Results for crystals that contain copper: mean nearest-neighbour distance, density and density of states near the Fermi level

The mean nearest-neighbour distance, density and density of states near the Fermi level of 15 crystals that contain copper are listed below. They were computed with SIESTA, using RPBE. The mean atomic mass in the table was not calculated. It is taken from the formula.

| crystal | structure | mean nearest-neighbour distance (Å) | mean atomic mass (u) | density (g/cm³) | DOS within 0.2 eV of the Fermi level (states/eV per atom) |
|---|---|---|---|---|---|
| Zr4Cu3Ir | P4/mmm | 2.8539 | 93.5 | 8.6 | 1.039 |
| Hf2Cu | cubic Laves | 2.9975 | 140.2 | 10.8 | 0.906 |
| TiCu2W | Pmm2 | 2.6841 | 89.7 | 10.1 | 0.818 |
| Nb4Cu3Ir | P4/mmm | 2.7819 | 94.3 | 10.0 | 0.790 |
| TiTaCu2 | Pmm2 | 2.7518 | 89.0 | 9.6 | 0.732 |
| ScCu | CsCl type | 2.8407 | 54.3 | 5.1 | 0.723 |
| BaGa4Cu3 | P4/mmm | 2.7139 | 75.9 | 6.2 | 0.455 |
| Al4CuPt | I422 | 2.6076 | 61.1 | 6.4 | 0.393 |
| Rb4CuBiBr3 | P-6m2 | 3.3949 | 94.9 | 3.1 | 0.345 |
| SrCu2O3 | Cmmm | 2.0666 | 43.8 | 5.0 | 0.336 |
| Rb4CuSbBr3 | P-6m2 | 3.3573 | 85.2 | 2.8 | 0.326 |
| InCuAg | P3m1 | 2.8045 | 95.4 | 8.5 | 0.281 |
| Al2Cu | P-3m1 | 2.6148 | 39.2 | 4.4 | 0.275 |
| Al2Cu3 | C2/m | 2.5702 | 48.9 | 6.1 | 0.211 |
| Be2Cu | cubic Laves | 2.2631 | 27.2 | 4.9 | 0.161 |

Most crystals with a higher mean atomic mass also have a larger mean nearest-neighbour distance. The rule is not strict. TiCu2W and ScCu go against this tendency. The mean atomic mass of TiCu2W is higher, 89.7 u against 54.3 u. Yet its mean nearest-neighbour distance is smaller, 2.6841 Å against 2.8407 Å. The same holds for Nb4Cu3Ir and Rb4CuSbBr3. The mean atomic mass of Nb4Cu3Ir is 94.3 u, and that of Rb4CuSbBr3 is 85.2 u. So Nb4Cu3Ir has the higher mean atomic mass. But the mean nearest-neighbour distance of Nb4Cu3Ir is smaller, with 2.7819 Å against 3.3573 Å. The mean nearest-neighbour distance ranges from 2.0666 Å for SrCu2O3 to 3.3949 Å for Rb4CuBiBr3.